### Results for crystals that contain cobalt: density, mean nearest-neighbour distance and formation energy

This section turns to 10 crystals that contain cobalt, whose density, mean nearest-neighbour distance and formation energy were computed with PET-OMat-S as implemented in UPET 0.3.1 and are listed in the table that follows.

```
crystal	density (g/cm³)	mean nearest-neighbour distance (Å)	formation energy (eV/atom)
CoRuB2 (I-4m2)	8.47	1.98	-0.24
TiCoNi2Si2 (Pmc2_1)	6.33	2.31	-0.58
TiCo6Si6 (P6/mmm)	6.20	2.36	-0.57
CoRuSi (half-Heusler)	7.52	2.38	-0.02
Nb3AlCo8 (R3m)	8.63	2.48	-0.20
CoNi2Pd (R3m)	9.69	2.50	0.07
TiNbAl2Co4 (P-4m2)	6.91	2.52	-0.30
Co2W (P-3m1)	12.94	2.53	0.28
Fe2CoPd (P3m1)	9.13	2.53	0.11
CoRu4 (R-3m)	11.56	2.62	0.16
```

Within this set, Co2W has the highest formation energy, at 0.28 eV/atom, whereas TiCoNi2Si2 has the lowest formation energy, at -0.58 eV/atom. There is a general tendency for the formation energy to increase along with the density: a higher density usually goes together with a higher formation energy.

CoRuB2 runs against this tendency: its density of 8.47 g/cm³ is higher than that of CoRuSi (7.52 g/cm³), yet its formation energy, -0.24 eV/atom, is lower than the -0.02 eV/atom found for CoRuSi. The 3 crystals that contain titanium have a mean formation energy of -0.48 eV/atom, while the remaining ones have a mean of 0.02 eV/atom.